Table of minimum direct gap, mean nearest-neighbour distance and in-plane Young's modulus for single layers that contain tellurium

The table lists the minimum direct gap, mean nearest-neighbour distance and in-plane Young's modulus of 13 single layers that contain tellurium, calculated with LDA in CP2K 2026.2.

| crystal | minimum direct gap (eV) | mean nearest-neighbour distance (Å) | in-plane Young's modulus (N/m) |
|---|---|---|---|
| GaGeTe | 1.14 | 2.482 | 105.5 |
| AlTe | 1.93 | 2.585 | 23.5 |
| GaInTe2 | 1.38 | 2.656 | 53.6 |
| ScTeCl | 1.37 | 2.680 | 45.4 |
| GeTe | 0.77 | 2.690 | 52.2 |
| AsTeCl | 2.14 | 2.699 | 46.7 |
| YTeCl | 2.03 | 2.832 | 38.7 |
| BiPTe2Se | 0.91 | 2.835 | 80.5 |
| SbTeCl | 2.04 | 2.874 | 33.7 |
| BiTeCl | 1.88 | 2.933 | 31.4 |
| PbTe | 1.07 | 2.937 | 52.1 |
| ScSnSbTe4 | 0.53 | 2.953 | 82.3 |
| GeBi2Te3Se | 0.56 | 2.955 | 92.4 |

The minimum direct gap ranges from 0.53 eV for ScSnSbTe4 to 2.14 eV for AsTeCl. Crystals with a larger minimum direct gap tend to have a lower in-plane Young's modulus. An exception is AsTeCl: its minimum direct gap is larger than that of BiTeCl (2.14 eV against 1.88 eV), yet its in-plane Young's modulus is higher (46.7 N/m against 31.4 N/m). Crystals that contain chlorine (5 in the table) average 1.89 eV in minimum direct gap, against 1.04 eV for the others.